**Band gaps computed for crystals that contain zirconium**

Values of band gaps for 7 crystals that contain zirconium follow. They were calculated with PBE+D2 in Quantum ESPRESSO. The crystal structures had been relaxed with PBEsol before these calculations. The mean atomic mass column comes from the formula alone.

```
crystal             band gap (eV)  mean atomic mass (u)
SrZrCo4Ge4 (C2/m)           0.000                  70.5
ZrTi3Si4 (Pm)               0.000                  43.4
Sr2ZrTiO6 (P4/mbm)          2.062                  41.0
ZrTi2SnO8 (I-4)             2.422                  36.1
Sr2ZrTiO6 (P4/mcc)          2.672                  41.0
Sr2ZrTiO6 (I4/m)            2.735                  41.0
MgZr2O5 (Cmcm)              4.386                  35.8
```

Although ZrTi2SnO8 and MgZr2O5 have almost equal mean atomic mass (36.1 u, 35.8 u), the band gap is 2.422 eV for ZrTi2SnO8 and 4.386 eV for MgZr2O5. Where the mean atomic mass is higher, the band gap is mostly smaller. Sr2ZrTiO6 (I4/m) is an exception: its mean atomic mass is higher than that of ZrTi2SnO8 (41.0 u against 36.1 u), yet its band gap is larger (2.735 eV against 2.422 eV).